This brief covers 7 crystals of four elements. Their mean nearest-neighbour distance, density and band gap were calculated with r2SCAN+D4, run in the unnamed code.

| crystal | structure | mean nearest-neighbour distance (Å) | density (g/cm³) | band gap (eV) |
|---|---|---|---|---|
| GaIn3BiAs3 | Amm2 | 2.623 | 6.1 | 0.00 |
| GaBPN | P-6m2 | 1.839 | 3.2 | 0.40 |
| AlGa2InO6 | Cm | 1.872 | 5.7 | 3.00 |
| GaInCu2O4 | P-6m2 | 1.898 | 6.4 | 0.80 |
| Bi8Te3SeO8 | C2/m | 2.533 | 9.5 | 0.32 |
| Al2InBi2As | Cm | 2.595 | 6.1 | 0.00 |
| Ga2In2Sb3P | R3m | 2.586 | 5.4 | 0.00 |

Where the mean nearest-neighbour distance is larger, the band gap is mostly smaller. AlGa2InO6 and GaBPN run against this: AlGa2InO6 has the larger mean nearest-neighbour distance (1.872 Å against 1.839 Å), yet its band gap is larger, 3.00 eV against 0.40 eV.

Compare AlGa2InO6 and GaInCu2O4: close in mean nearest-neighbour distance (1.872 Å, 1.898 Å), they are well apart in band gap (3.00 eV, 0.80 eV). The mean nearest-neighbour distance of GaIn3BiAs3 is the largest in the table, at 2.623 Å, and that of GaBPN the smallest, at 1.839 Å.